Films that contain oxygen and their calculated electron affinity, ionisation energy and band gap

The table below lists the electron affinity, ionisation energy and band gap of 8 films that contain oxygen, all calculated with optB88-vdW in CP2K. The geometries used here come from earlier relaxations with PBEsol.

| crystal | crystal structure | film | electron affinity (eV) | ionisation energy (eV) | band gap (eV) |
|---|---|---|---|---|---|
| LaYO3(11-20) | P3m1 | 5.7 Å | 1.662 | 4.1 | 2.399 |
| Rh2O3(0001) | R-3c | 6.9 Å | 4.821 | 5.2 | 0.344 |
| HfTeO(11-20) | P3m1 | 8.8 Å | 4.500 | 5.6 | 1.124 |
| Bi2O3(001) | P-42_1c | 5.5 Å | 4.284 | 6.7 | 2.442 |
| Al2Si2O7(001) | C2/c | 13.2 Å | 2.245 | 7.1 | 4.877 |
| LiNbO3(11-20) | R3c | 10.3 Å | 4.054 | 7.2 | 3.164 |
| TiGeO4(001) | P2_1/c | 4.9 Å | 4.902 | 7.3 | 2.442 |
| HfTiO4(010) | Pc | 5.3 Å | 4.483 | 8.3 | 3.822 |

As a rule, though not in every case, the crystals with a higher ionisation energy are also those with a larger band gap. TiGeO4(001) and Al2Si2O7(001) go against this tendency: with an ionisation energy of 7.3 eV, TiGeO4(001) exceeds Al2Si2O7(001) (7.1 eV) in this respect, yet its band gap, 2.442 eV, is smaller than that of Al2Si2O7(001), 4.877 eV. At one end of the range sits Al2Si2O7(001), whose band gap is 4.877 eV, and at the other end sits Rh2O3(0001), with 0.344 eV.